The table lists the band gaps of 10 crystals that contain arsenic, calculated with optB88-vdW in VASP. The geometries used here come from a relaxation with LDA. The column of mean atomic mass is derived from the formula alone.

| crystal | mean atomic mass (u) | band gap (eV) |
|---|---|---|
| In4As3P (Amm2) | 89.4 | 0.0 |
| In4As3P (Pmm2) | 89.4 | 0.0 |
| In4As3P (Pc) | 89.4 | 0.0 |
| Ga3AlAs4 (Cm) | 67.0 | 0.7 |
| GaAl3As4 (Cm) | 56.3 | 1.1 |
| GaAs (wurtzite) | 72.3 | 0.5 |
| AlAs (wurtzite) | 51.0 | 1.8 |
| In4As3P (I-42m) | 89.4 | 0.0 |
| GaAlAs2 (Cm) | 61.6 | 1.0 |
| Ga3Sb2As (I-4m2) | 87.9 | 0.0 |

The mean atomic mass tends to be lower where the band gap is larger. Mean band gap: 1.1 eV for the 4 crystals that contain aluminium, 0.1 eV for the rest.